Crystals of space group Cmm2 that contain sulfur: band gaps

The table lists the band gaps of 6 crystals of space group Cmm2 that contain sulfur, calculated with LDA (VWN) in FLEUR MaX-R8.1. The crystal structures were relaxed beforehand with PBEsol. Unlike the other columns, the mean atomic mass is not a result of the calculations but of the formula.

```
crystal     mean atomic mass (u)  band gap (eV)
Mg3CdSe2S2                  50.9          1.987
Mg3HgSe2S2                  61.9          1.373
BeCd3Se2S2                  71.0          1.142
MgCd3Se2S2                  72.9          1.042
VCu3Se2S2                   58.0          0.838
ZnCd3Se2S2                  78.1          0.680
```

The mean atomic mass tends to be lower where the band gap is larger. An exception: the band gap of BeCd3Se2S2 is larger than that of VCu3Se2S2 (1.142 eV against 0.838 eV), but its mean atomic mass is higher (71.0 u against 58.0 u).